## Work function and density of states near the Fermi level of films that contain tantalum

Here we list 16 films that contain tantalum together with their work function and density of states near the Fermi level. The values are results of PBE calculations that we run in SIESTA. A relaxation with PBEsol provides the crystal structures for these calculations.

| crystal | crystal structure | film | work function (eV) | DOS within 0.2 eV of the Fermi level (states/eV per atom) |
|---|---|---|---|---|
| TiTaC(11-20) | R3m | 6.2 Å | 2.85 | 0.90 |
| TaNb2CN2(010) | Imm2 | 8.8 Å | 2.93 | 0.42 |
| Ta2AlC(11-20) | R-3m | 9.2 Å | 3.39 | 0.55 |
| ZrTaCu(100) | I4mm | 8.6 Å | 3.45 | 0.98 |
| HfTa2V2C5(010) | Immm | 8.8 Å | 3.46 | 0.37 |
| HfTaC2(11-20) | R-3m | 6.4 Å | 3.46 | 0.42 |
| TaW6(001) | C2/m | 14.0 Å | 3.52 | 0.58 |
| Ta3Nb2N5(11-20) | – | 7 Å, Nb at the surface | 3.59 | 0.51 |
| TiTaC2(11-20) | R-3m | 7.7 Å | 3.60 | 0.36 |
| Ta2Si(101) | I4/mcm | 9.7 Å | 3.72 | 0.80 |
| TaNbRu2(110) | P4/mmm | 4.3 Å | 3.96 | 1.14 |
| Ta2AlGa4Tl(100) | – | 8 Å, Tl at the surface | 4.14 | 0.57 |
| TaGe2(0001) | P6_222 | 9.0 Å | 4.18 | 0.82 |
| TaWMoP3(010) | Amm2 | 9.7 Å | 4.21 | 0.66 |
| TaW2(001) | Fmmm | 20.3 Å | 4.49 | 0.53 |
| TaCrO4(010) | Cmmm | 9.8 Å | 5.24 | 0.16 |

In this table, work function and density of states near the Fermi level show no clear relation. TaNbRu2(110) shows the highest density of states near the Fermi level in the table, at 1.14 states/eV per atom, while TaCrO4(010) has the lowest, at 0.16 states/eV per atom.